## A table of crystals of space group I-4 with their band gaps

The table lists 10 crystals of space group I-4 with their band gaps, calculated with PBE+D3 in GPAW. The structures used here had first been relaxed with PBE. Only the mean atomic mass is taken from the formula. The other values are calculated.

<table>
<tr><th>crystal</th><th>band gap (eV)</th><th>mean atomic mass (u)</th></tr>
<tr><td>SiGeSn4C4</td><td>0.794</td><td>62.36</td></tr>
<tr><td>GeSn5C4</td><td>0.190</td><td>71.42</td></tr>
<tr><td>ZnCd2HgTe4</td><td>0.316</td><td>125.15</td></tr>
<tr><td>Al4As3PO16</td><td>4.472</td><td>25.82</td></tr>
<tr><td>Si5GeC4</td><td>0.911</td><td>26.11</td></tr>
<tr><td>BAsO4</td><td>4.565</td><td>24.95</td></tr>
<tr><td>AlInCu2S4</td><td>0.684</td><td>49.64</td></tr>
<tr><td>SiO2</td><td>5.665</td><td>20.03</td></tr>
<tr><td>ZnIn2Te4</td><td>0.836</td><td>115.06</td></tr>
<tr><td>MgZnCdHgTe4</td><td>0.717</td><td>114.14</td></tr>
</table>

A higher mean atomic mass tends to go with a smaller band gap in this table. For ZnIn2Te4 and AlInCu2S4, the mean atomic mass is 115.06 u and 49.64 u, and the band gap is 0.836 eV and 0.684 eV. Here the crystal with the higher mean atomic mass has the larger band gap, against the tendency. Although the mean atomic mass of Al4As3PO16 (25.82 u) is close to that of Si5GeC4 (26.11 u), their band gaps differ clearly: 4.472 eV against 0.911 eV.